# Calculated elastic constant C44, minimum direct gap and bulk modulus of crystals with the zinc-blende structure

Calculated values of the elastic constant C44, minimum direct gap and bulk modulus are reported here for 10 crystals with the zinc-blende structure. All calculations were carried out in SIESTA 5.4.2 at the WC level.

```json
[
  {"crystal": "CdSe", "C44 (GPa)": 21, "minimum direct gap (eV)": 0.598, "bulk modulus (GPa)": 54.43},
  {"crystal": "ZnTe", "C44 (GPa)": 30, "minimum direct gap (eV)": 1.241, "bulk modulus (GPa)": 53.35},
  {"crystal": "ZrC", "C44 (GPa)": 53, "minimum direct gap (eV)": 0.478, "bulk modulus (GPa)": 158.39},
  {"crystal": "HfC", "C44 (GPa)": 55, "minimum direct gap (eV)": 0.194, "bulk modulus (GPa)": 168.78},
  {"crystal": "AlP", "C44 (GPa)": 59, "minimum direct gap (eV)": 3.305, "bulk modulus (GPa)": 84.15},
  {"crystal": "GaP", "C44 (GPa)": 68, "minimum direct gap (eV)": 1.782, "bulk modulus (GPa)": 84.54},
  {"crystal": "MgO", "C44 (GPa)": 76, "minimum direct gap (eV)": 3.348, "bulk modulus (GPa)": 112.30},
  {"crystal": "SnC", "C44 (GPa)": 110, "minimum direct gap (eV)": 0.852, "bulk modulus (GPa)": 122.28},
  {"crystal": "BAs", "C44 (GPa)": 136, "minimum direct gap (eV)": 3.337, "bulk modulus (GPa)": 123.42},
  {"crystal": "BeO", "C44 (GPa)": 229, "minimum direct gap (eV)": 7.372, "bulk modulus (GPa)": 256.45}
]
```

A tendency is seen for the minimum direct gap to rise with the elastic constant C44: a higher elastic constant C44 mostly goes with a larger minimum direct gap. One exception is given by SnC, whose elastic constant C44 (110 GPa) is higher than that of AlP (59 GPa) while its minimum direct gap (0.852 eV) is smaller than that of AlP (3.305 eV).